**The band gap, electron affinity and ionisation energy of films with (10-11) faces**

The table below lists the band gap, electron affinity and ionisation energy of 9 films with (10-11) faces, all calculated with r2SCAN in VASP. Before these calculations, the crystal structures had been relaxed with PBE.

| crystal | crystal structure | film | band gap (eV) | electron affinity (eV) | ionisation energy (eV) |
|---|---|---|---|---|---|
| K3P(10-11) | P6_3/mmc | 8.9 Å | 0.182 | 1.867 | 2.0 |
| Lu2O3(10-11) | P-3m1 | 10.9 Å | 0.210 | 1.769 | 2.0 |
| CaZn2Sb2(10-11) | P-3m1 | 3.5 Å | 1.019 | 3.449 | 4.5 |
| BaAg2S2(10-11) | P-3m1 | 13.5 Å | 1.255 | 3.712 | 5.0 |
| GeO2(10-11) | P3_221 | 10.5 Å | 1.398 | 6.554 | 8.0 |
| Li2HfN2(10-11) | P-3m1 | 10.0 Å | 1.468 | 2.045 | 3.5 |
| In2S3(10-11) | R-3c | 8.2 Å | 1.825 | 5.232 | 7.1 |
| NaSbO3(10-11) | R-3 | 13.5 Å | 2.271 | 4.381 | 6.7 |
| MgSiO3(10-11) | R-3 | 8.0 Å | 3.795 | 1.978 | 5.8 |

As a general pattern, the ionisation energy tends to be higher where the band gap is larger. Some crystals may not follow it. Exceptions do occur, such as MgSiO3(10-11) compared with GeO2(10-11). With 3.795 eV against 1.398 eV, MgSiO3(10-11) has the larger band gap, but its ionisation energy (5.8 eV) is lower than that of GeO2(10-11) (8.0 eV).